The 9 silicon-doped crystals that contain arsenic in the table are listed with their distance to the site's neighbours and maximum gap near the Fermi level. These were obtained from calculations with LDA in CP2K.

| crystal | crystal structure | defect | mean distance to neighbours (Å) | max. gap near the Fermi level (eV) |
|---|---|---|---|---|
| Ga3AlAs4 | Pmm2 | Si-doped, cell of 32 atoms | 2.389 | 0.746 |
| Al4Sb2AsP | R3m | Si-doped, cell of 32 atoms | 2.423 | 0.690 |
| Al3BAs2P2 | P3m1 | Si-doped, cell of 32 atoms | 2.252 | 0.269 |
| Al2SbAs | C222 | Si-doped, cell of 24 atoms | 2.520 | 0.656 |
| Ga7As2P5 | R3m | Si-doped, cell of 42 atoms | 2.355 | 0.857 |
| Al2BAsP2 | I-4m2 | Si-doped, cell of 30 atoms | 2.346 | 0.509 |
| AlGaInAs3 | P3m1 | Si-doped, cell of 24 atoms | 2.381 | 0.399 |
| Al2Ga3As2P3 | R3m | Si-doped, cell of 30 atoms | 2.359 | 1.254 |
| AlIn3As2P2 | Pmm2 | Si-doped, cell of 32 atoms | 2.525 | 0.456 |

Sorting by the distance to the site's neighbours does not give any clear pattern in the maximum gap near the Fermi level. The largest maximum gap near the Fermi level belongs to Si-doped Al2Ga3As2P3 (1.254 eV), the smallest maximum gap near the Fermi level to Si-doped Al3BAs2P2 (0.269 eV).

The 4 crystals that contain gallium have a mean maximum gap near the Fermi level of 0.814 eV. The others have a mean of 0.516 eV. Si-doped Ga7As2P5 and Si-doped Al2Ga3As2P3 have nearly the same distance to the site's neighbours (2.355 Å and 2.359 Å) but clearly different values of maximum gap near the Fermi level (0.857 eV and 1.254 eV).